VASP 6.6.1 was used to calculate effective electron mass and band gap at the rSCAN level for 8 crystals that contain nitrogen, and the table reports the values obtained. Atomic positions and cell parameters were taken from a preceding LDA relaxation.

<table>
<tr><th>crystal</th><th>structure</th><th>electron mass (mₑ)</th><th>band gap (eV)</th></tr>
<tr><td>B2PN</td><td>R3m</td><td>0.40</td><td>0.362</td></tr>
<tr><td>Sc4InN5</td><td>R-3m</td><td>0.40</td><td>0.804</td></tr>
<tr><td>Li5AlTeN2</td><td>P4/mmm</td><td>0.27</td><td>0.815</td></tr>
<tr><td>Li5InTeN2</td><td>P4/mmm</td><td>0.24</td><td>0.834</td></tr>
<tr><td>Y2Al3GaN6</td><td>P3m1</td><td>0.45</td><td>1.001</td></tr>
<tr><td>Sc2Al3GaN6</td><td>P3m1</td><td>0.52</td><td>1.445</td></tr>
<tr><td>Al3GaIn2N6</td><td>P3m1</td><td>0.36</td><td>2.608</td></tr>
<tr><td>Mg2SiGeN4</td><td>Pc</td><td>0.32</td><td>4.163</td></tr>
</table>

Band gap ranges from 0.362 eV for B2PN to 4.163 eV for Mg2SiGeN4. The values of effective electron mass and band gap in the table are not related in a clear way.

Synthesizability is outside the scope of these calculations, and some of the crystals exist only on paper.